For 9 crystals that contain oxygen we calculated the maximum atomic spin moment and band gap with LDA+U, using GPAW. The results are collected in the table below. The mean atomic mass is listed for reference only. It is taken from the formula and was not calculated.

\begin{tabular}{lrrrr}
\hline
crystal & structure & max. spin moment of an atom (μB) & band gap (eV) & mean atomic mass (u) \\
\hline
FeH2O2 & P-3m1 & 3.6 & 1.717 & 18.0 \\
NiH2O2 & P-3m1 & 1.8 & 3.376 & 18.5 \\
LiVO2 & P4/mmm & 1.9 & 0.000 & 22.5 \\
LiCoO2 & P4/mmm & 2.8 & 0.000 & 24.5 \\
ScFeO3 & P4mm & 4.0 & 2.377 & 29.8 \\
CoO2 & CdI2 type & 1.1 & 0.630 & 30.3 \\
NiO & rock salt & 1.8 & 2.189 & 37.3 \\
CoO & rock salt & 2.7 & 0.000 & 37.5 \\
BiFeO3 & P4mm & 4.0 & 1.541 & 62.6 \\
\hline
\end{tabular}

Comparing the maximum atomic spin moment column with the mean atomic mass column, we find no clear pattern between the two. The mean maximum atomic spin moment is 3.9 μB among the 3 crystals that contain iron and 2.0 μB among those that do not.